# Calculated Fermi velocity and density of states near the Fermi level of crystals that contain aluminium

We start with 16 crystals that contain aluminium. Their Fermi velocity and density of states near the Fermi level were calculated with PW91 in GPAW, and the table shows the results. Before these calculations, the structures had been relaxed with another method, PBEsol.

| crystal | mean Fermi velocity (×10⁵ m/s) | DOS within 0.2 eV of the Fermi level (states/eV per atom) |
|---|---|---|
| NbAlCoRu (P4mm) | 2.9 | 0.718 |
| TiAlCoCu (P4mm) | 3.0 | 0.707 |
| AlCoRh (P3m1) | 3.0 | 0.863 |
| AlNiCuIr (P4mm) | 3.2 | 0.656 |
| AlFe (CsCl type) | 3.2 | 1.065 |
| AlRhIr (P3m1) | 3.4 | 0.850 |
| AlCoCu2 (P4mm) | 3.8 | 0.490 |
| AlCoAg2 (P3m1) | 4.0 | 0.625 |
| NbAl2 (I4/mmm) | 4.5 | 0.719 |
| Al2NiRh (P4/mmm) | 4.8 | 0.418 |
| Al2CoCu (P4/mmm) | 5.0 | 0.415 |
| AlGaSbN (R3m) | 5.5 | 0.413 |
| Al2RhRu (P4/mmm) | 5.6 | 0.398 |
| Al2CoCu (Heusler) | 5.6 | 0.512 |
| Al2PtRh (P4/mmm) | 6.3 | 0.396 |
| AlAg (WC type) | 9.9 | 0.242 |

Crystals with a higher Fermi velocity tend to have a lower density of states near the Fermi level, although the trend is not strict. AlFe and NbAlCoRu are an example that does not fit. Although the Fermi velocity of AlFe is higher (3.2 ×10⁵ m/s, versus 2.9 ×10⁵ m/s for NbAlCoRu), its density of states near the Fermi level is higher (1.065 states/eV per atom, versus 0.718 states/eV per atom). At one end of the range is AlFe, whose density of states near the Fermi level is highest in the table at 1.065 states/eV per atom, and at the other end is AlAg, whose density of states near the Fermi level is lowest, at 0.242 states/eV per atom. These results do not show that every crystal listed can be made. Some of them have so far existed only on paper.